Calculated distance to the site's neighbours and density of states near the Fermi level for point defects in crystals that contain nickel

Below are 11 point defects in crystals that contain nickel, each with its distance to the site's neighbours and density of states near the Fermi level as calculated with PBE in VASP 6.6.1.

| crystal | crystal structure | defect | mean distance to neighbours (Å) | DOS within 0.4 eV of the Fermi level (states/eV per atom) |
|---|---|---|---|---|
| NiRu | R-3m | Pt-doped, cell of 32 atoms | 2.655 | 1.478 |
| Fe6NiPt | Fm-3m | Cu-doped, cell of 32 atoms | 2.610 | 1.100 |
| Fe2CoNi | P4/mmm | 25% Cu | 2.641 | 1.097 |
| Fe7Ni | Im-3m | Cu-doped, cell of 32 atoms | 2.477 | 0.943 |
| ScNi2 | cubic Laves | Ta-doped, cell of 24 atoms | 2.861 | 0.867 |
| LuNi2 | cubic Laves | 12.5% Sc | 2.945 | 0.765 |
| NiO | I4/mmm | 12.5% Fe, +2.4% biaxial strain in the (001) plane | 2.125 | 0.661 |
| ZrAlNi | P-62m | 11.1% Ga | 2.849 | 0.583 |
| Al2CoNi | P4/mmm | 12.5% Fe | 2.486 | 0.503 |
| Ni3PtSi4 | R3 | 25% Al | 2.665 | 0.311 |
| NiSi2 | fluorite | 12.5% Co | 2.321 | 0.261 |

The density of states near the Fermi level ranges from 0.261 states/eV per atom for NiSi2 with 12.5% Co up to 1.478 states/eV per atom for Pt-doped NiRu. No clear link between the distance to the site's neighbours and the density of states near the Fermi level shows up in these rows. Fe2CoNi with 25% Cu and Ni3PtSi4 with 25% Al have nearly the same distance to the site's neighbours, 2.641 Å and 2.665 Å, but clearly different densities of states near the Fermi level: 1.097 states/eV per atom against 0.311 states/eV per atom. Averaged over the 3 crystals that contain iron, the density of states near the Fermi level is 1.047 states/eV per atom. Over the remaining ones it is 0.679 states/eV per atom.